Computed change in volume per atom and distance to the site's neighbours of point defects in crystals that contain copper

The following table covers 18 point defects in crystals that contain copper and gives their change in volume per atom and distance to the site's neighbours as calculated with PBE+D3(BJ) in VASP.

| crystal | crystal structure | defect | change in volume (%) | mean distance to neighbours (Å) |
|---|---|---|---|---|
| Sr2CuBr2O2 | I4/mmm | S-doped, cell of 35 atoms | −1.47 | 2.809 |
| CuI | P3m1 | Se-doped, cell of 36 atoms | −1.23 | 2.392 |
| CuIBr | P-4m2 | Te-doped, cell of 24 atoms | −0.75 | 2.525 |
| CuC2S2N2 | P-1 | 12.5% B | −0.66 | 1.284 |
| Al2Cu2Bi2S3Cl8 | P6_3/m | Sb-doped, cell of 34 atoms | −0.58 | 2.607 |
| CuBiSCl2 | Cmcm | 25% Sn | −0.50 | 2.986 |
| Al2Cu | I4/mmm | Ni-doped, cell of 27 atoms | −0.48 | 2.626 |
| CuH2SO5 | P-1 | 10% N | −0.47 | 1.555 |
| ZnCu5Te2S4 | P3m1 | 8.33% P | −0.39 | 2.205 |
| Sc2CuSeS3 | P-6m2 | Br-doped, cell of 28 atoms | −0.23 | 2.918 |
| CuTe | Pmmn | 12.5% Bi | −0.11 | 2.804 |
| LaCuBi2Se5 | P3m1 | Sb-doped, cell of 36 atoms | −0.08 | 2.996 |
| Ta2CuS4 | P3m1 | Br-doped, cell of 28 atoms | 0.87 | 2.643 |
| GaCuI4 | C2/m | 25% Si | 0.97 | 2.871 |
| Cu2BrCl | P4_2cm | Ag-doped, cell of 32 atoms | 1.35 | 2.477 |
| CuBr2 | C2/m | 16.7% Al, −0.8% biaxial strain in the (001) plane | 1.46 | 2.433 |
| CuCl2 | C2/m | 8.33% Au | 1.53 | 2.334 |
| CuSnO2 | P4mm | Al-doped, cell of 32 atoms | 3.47 | 1.837 |

Sb-doped LaCuBi2Se5 has the largest distance to the site's neighbours in the table, at 2.996 Å, and CuC2S2N2 with 12.5% B the smallest, at 1.284 Å. The change in volume per atom gives no useful indication of the distance to the site's neighbours here. The 3 crystals that contain bismuth have a mean distance to the site's neighbours of 2.863 Å, the others 2.381 Å.